# Table of density, refractive index and volume per atom for crystals that contain zinc

Here we collect calculated density, refractive index and volume per atom for 6 crystals that contain zinc. The calculations used PBEsol and were run in VASP.

```
crystal    structure  density (g/cm³)  long-wavelength refractive index  volume per atom (Å³)
MgZn3Se4       P-43m            4.776                             2.579                  23.3
Mg3ZnSeS3       Pmm2            2.896                             2.176                  22.5
Zn2SeS          P3m1            4.823                             2.569                  20.8
ZnBeSe2         P3m1            4.910                             2.570                  19.6
HfZnO3           R-3            8.496                             2.167                  11.4
HfZn2SnO6         R3            7.646                             2.164                  11.4
```

The density and the volume per atom tend to move in opposite directions here: a higher density usually comes with a smaller volume per atom. MgZn3Se4 and Mg3ZnSeS3 go against this trend. MgZn3Se4 has the higher density of the two (4.776 g/cm³ against 2.896 g/cm³), yet its volume per atom (23.3 Å³) is larger than that of Mg3ZnSeS3 (22.5 Å³). Even though its atoms take up more room, MgZn3Se4 ends up denser than Mg3ZnSeS3. The reason is simply that the average atom in MgZn3Se4 is heavier, at 67 u compared with 39 u.